### Crystals that contain silicon and their computed minimum direct gaps

The values of minimum direct gaps below were calculated, not measured. They cover 12 crystals that contain silicon and were obtained with B3LYP in VASP. The crystal structures were relaxed beforehand with LDA. No calculation was needed for the mean atomic mass. The formula gives it.

```
crystal	minimum direct gap (eV)	mean atomic mass (u)
Si3Ge5 (R3m)	1.8	55.9
SiGe (Pmm2)	1.9	50.4
HfSi7C8 (P3m1)	2.7	29.4
Zr2SiN4 (Pm)	3.6	38.1
Hf2SiN4 (Pm)	3.9	63.0
HfSiO4 (Cmmm)	4.0	45.1
SnSiO3 (Amm2)	4.2	39.0
SiC2N4 (Pm)	4.5	15.4
TiSi5N8 (I-4)	4.6	21.5
Si7GeC8 (P3m1)	4.6	22.8
Ge2SiN4 (Pm)	5.1	32.8
ZrSi5N8 (I-4)	5.3	24.6
```

For the minimum direct gap, Si3Ge5 marks the low end of the table and ZrSi5N8 the high end. The mean atomic mass and the minimum direct gap tend to move in opposite directions.

HfSiO4 and HfSi7C8 go against the tendency. The mean atomic mass is higher for HfSiO4, at 45.1 u against 29.4 u. Its minimum direct gap is still larger, at 4.0 eV against 2.7 eV. The 6 crystals that contain nitrogen have a mean minimum direct gap of 4.5 eV. The others average 3.2 eV.